The table holds calculated effective hole mass and mean nearest-neighbour distance for 17 crystals of space group C2. All runs used PBEsol in Quantum ESPRESSO.

```json
[
  {"crystal": "AlIn4SbAs2P2", "hole mass (mₑ)": 0.071, "mean nearest-neighbour distance (Å)": 2.512},
  {"crystal": "Ga3In2N5", "hole mass (mₑ)": 0.200, "mean nearest-neighbour distance (Å)": 1.990},
  {"crystal": "AlInHgTe2S2", "hole mass (mₑ)": 0.233, "mean nearest-neighbour distance (Å)": 2.451},
  {"crystal": "CdHgSnSe2S2", "hole mass (mₑ)": 0.261, "mean nearest-neighbour distance (Å)": 2.493},
  {"crystal": "Mg3ZnHg2O6", "hole mass (mₑ)": 0.331, "mean nearest-neighbour distance (Å)": 2.019},
  {"crystal": "Zr2HfTiS4O4", "hole mass (mₑ)": 0.332, "mean nearest-neighbour distance (Å)": 2.089},
  {"crystal": "YAl2Ga2InN6", "hole mass (mₑ)": 1.203, "mean nearest-neighbour distance (Å)": 1.977},
  {"crystal": "Li6HS2Br", "hole mass (mₑ)": 1.322, "mean nearest-neighbour distance (Å)": 2.147},
  {"crystal": "SiS2", "hole mass (mₑ)": 1.501, "mean nearest-neighbour distance (Å)": 2.137},
  {"crystal": "Y2TaNbO8", "hole mass (mₑ)": 1.807, "mean nearest-neighbour distance (Å)": 1.954},
  {"crystal": "Al4N3F3", "hole mass (mₑ)": 1.845, "mean nearest-neighbour distance (Å)": 1.875},
  {"crystal": "ScInSi2O7", "hole mass (mₑ)": 2.252, "mean nearest-neighbour distance (Å)": 1.718},
  {"crystal": "YScSi2O7", "hole mass (mₑ)": 2.326, "mean nearest-neighbour distance (Å)": 1.729},
  {"crystal": "SiGe3O8", "hole mass (mₑ)": 2.714, "mean nearest-neighbour distance (Å)": 1.697},
  {"crystal": "Hf2CO6", "hole mass (mₑ)": 2.784, "mean nearest-neighbour distance (Å)": 1.620},
  {"crystal": "Si2GeSnO8", "hole mass (mₑ)": 3.369, "mean nearest-neighbour distance (Å)": 1.665},
  {"crystal": "SiO2", "hole mass (mₑ)": 3.597, "mean nearest-neighbour distance (Å)": 1.621}
]
```

- Of all entries, SiO2 shows the largest effective hole mass, 3.597 mₑ. At the other end is AlIn4SbAs2P2, with 0.071 mₑ.
- On the whole, a larger effective hole mass mostly comes with a smaller mean nearest-neighbour distance here.
- I note an exception in Li6HS2Br and Ga3In2N5. The effective hole mass is 1.322 mₑ for Li6HS2Br and 0.200 mₑ for Ga3In2N5, and the mean nearest-neighbour distance is 2.147 Å and 1.990 Å, so the mean nearest-neighbour distance of Li6HS2Br is larger.
- Averaged over the 6 crystals that contain silicon, the effective hole mass is 2.627 mₑ, against 0.944 mₑ for the rest.